### Table of longitudinal speed of sound, volume per atom and shear modulus: crystals of three elements

The table lists longitudinal speed of sound, volume per atom and shear modulus for 10 crystals of three elements. All values were calculated with PET-OMAD-S in UPET.

```
crystal   structure  longitudinal speed of sound (km/s)  volume per atom (Å³)  shear modulus (GPa)
B4P3N            Cm                               11.14                10.115                  145
Al3RhRu2      P-3m1                                6.51                13.097                  109
ZrCo2Si2     I4/mmm                                6.95                13.142                  107
Ru3MoGe4         R3                                5.45                14.326                   87
IrMoGe2        P2_1                                4.81                14.800                   74
Pd2SiGe      P2_1/c                                4.99                15.152                   51
Y3PbC         Pm-3m                                4.81                22.912                   63
LaMg2Ag     Heusler                                3.17                23.630                    7
Cd4HgS5       I-4m2                                3.88                24.849                   16
HgPbTe2        R-3m                                2.57                30.001                   12
```

B4P3N has the highest shear modulus in the table, 145 GPa. LaMg2Ag has the lowest, 7 GPa. As a rule, where the volume per atom is larger, the shear modulus is lower. Y3PbC and Pd2SiGe go against this. Y3PbC has the larger volume per atom (22.912 Å³ against 15.152 Å³), yet its shear modulus is higher: 63 GPa against 51 GPa.